Band gap, volume per atom and density for a set of crystals that contain oxygen

Below are 15 crystals that contain oxygen. Their band gap, volume per atom and density come from vdW-DF-cx calculations run in SIESTA. The mean atomic mass needs no calculation of the crystal. It is fixed by the chemical formula.

```json
[
  {"crystal": "ReWO6 (P4/mmm)", "band gap (eV)": 0.000, "volume per atom (Å³)": 13.53, "mean atomic mass (u)": 58.26, "density (g/cm³)": 7.148},
  {"crystal": "TiWO4 (Pmn2_1)", "band gap (eV)": 0.000, "volume per atom (Å³)": 10.82, "mean atomic mass (u)": 49.28, "density (g/cm³)": 7.567},
  {"crystal": "VRuO4 (Cmmm)", "band gap (eV)": 0.000, "volume per atom (Å³)": 10.00, "mean atomic mass (u)": 36.00, "density (g/cm³)": 5.976},
  {"crystal": "Zn2Cd3Sn3O8 (P4mm)", "band gap (eV)": 0.000, "volume per atom (Å³)": 15.30, "mean atomic mass (u)": 59.51, "density (g/cm³)": 6.459},
  {"crystal": "Ba2HfPbO6 (P4/mmm)", "band gap (eV)": 1.131, "volume per atom (Å³)": 15.23, "mean atomic mass (u)": 75.63, "density (g/cm³)": 8.244},
  {"crystal": "TiO2 (fluorite)", "band gap (eV)": 1.144, "volume per atom (Å³)": 9.22, "mean atomic mass (u)": 26.62, "density (g/cm³)": 4.796},
  {"crystal": "Al2CuAgO4 (P-6m2)", "band gap (eV)": 1.165, "volume per atom (Å³)": 10.66, "mean atomic mass (u)": 36.17, "density (g/cm³)": 5.632},
  {"crystal": "TaNbO5 (Cmcm)", "band gap (eV)": 1.193, "volume per atom (Å³)": 18.89, "mean atomic mass (u)": 50.55, "density (g/cm³)": 4.443},
  {"crystal": "HfMnBr2O2 (Pmm2)", "band gap (eV)": 1.720, "volume per atom (Å³)": 20.17, "mean atomic mass (u)": 70.87, "density (g/cm³)": 5.836},
  {"crystal": "PbTiO3 (P4mm)", "band gap (eV)": 1.724, "volume per atom (Å³)": 12.34, "mean atomic mass (u)": 60.61, "density (g/cm³)": 8.156},
  {"crystal": "RbK2Cr2AgO8 (P-3m1)", "band gap (eV)": 2.344, "volume per atom (Å³)": 16.35, "mean atomic mass (u)": 35.97, "density (g/cm³)": 3.653},
  {"crystal": "NaLiTaNbO6 (R3)", "band gap (eV)": 3.024, "volume per atom (Å³)": 11.45, "mean atomic mass (u)": 39.98, "density (g/cm³)": 5.798},
  {"crystal": "ZnAl4CdO8 (F-43m)", "band gap (eV)": 3.211, "volume per atom (Å³)": 10.22, "mean atomic mass (u)": 29.55, "density (g/cm³)": 4.802},
  {"crystal": "La3YI4O4 (I4mm)", "band gap (eV)": 3.276, "volume per atom (Å³)": 25.12, "mean atomic mass (u)": 89.77, "density (g/cm³)": 5.934},
  {"crystal": "CaH12Br2O6 (P321)", "band gap (eV)": 4.366, "volume per atom (Å³)": 10.18, "mean atomic mass (u)": 14.67, "density (g/cm³)": 2.391}
]
```

The volume per atom ranges from 9.22 Å³ for TiO2 up to 25.12 Å³ for La3YI4O4. Sorting by mean atomic mass roughly sorts by volume per atom as well, in the same direction. Compare TiWO4 and RbK2Cr2AgO8: the mean atomic mass is 49.28 u for TiWO4 and 35.97 u for RbK2Cr2AgO8, while the volume per atom is 10.82 Å³ and 16.35 Å³. So here the higher mean atomic mass goes with the smaller volume per atom.